### Computed ionisation energy and minimum direct gap of films that contain gallium

Here you find 11 films that contain gallium. For each of them, the ionisation energy and minimum direct gap were calculated with LDA in SIESTA, and the table shows the results. The crystal structures were relaxed beforehand with PBEsol, a different method from the one used for these calculations.

\begin{tabular}{lrrrr}
\hline
crystal & crystal structure & film & ionisation energy (eV) & minimum direct gap (eV) \\
\hline
GaSb(110) & zinc blende & 13.0 Å & 4.567 & 0.7 \\
ScZnGaO4(11-20) & R3m & 4.9 Å & 5.941 & 2.6 \\
Al4GaSb2As3(11-20) & R3m & 8.3 Å & 5.101 & 1.2 \\
Ga2SeS(100) & Pmn2\_1 & 3.7 Å & 5.874 & 1.6 \\
Ga2In3AsP4(010) & Imm2 & 8.1 Å & 5.079 & 1.1 \\
NbGaO4(100) & C2/m & 11.9 Å & 7.942 & 3.3 \\
LiGaS2(100) & Pmn2\_1 & 13.3 Å & 6.103 & 2.3 \\
Ga4InP5(11-20) & R3m & 3.9 Å & 5.576 & 2.0 \\
Li3Al2GaO6(100) & C2/m & 13.0 Å & 5.336 & 2.4 \\
GaTlTe2(101) & I4/mcm & 5.3 Å & 5.016 & 0.7 \\
Ga3In2P5(11-20) & R3m & 5.9 Å & 5.447 & 0.6 \\
\hline
\end{tabular}

The highest ionisation energy in the table belongs to NbGaO4(100) and the lowest ionisation energy to GaSb(110). The ionisation energy and the minimum direct gap tend to move together in this table, although not every pair of crystals follows the pattern.

Not every pair fits. Take Ga2SeS(100) (ionisation energy 5.874 eV, minimum direct gap 1.6 eV) and Li3Al2GaO6(100) (ionisation energy 5.336 eV, minimum direct gap 2.4 eV): Ga2SeS(100) has the higher ionisation energy, yet its minimum direct gap is smaller. On average, the ionisation energy is 6.406 eV for the 3 crystals that contain oxygen. For the remaining crystals it is 5.345 eV.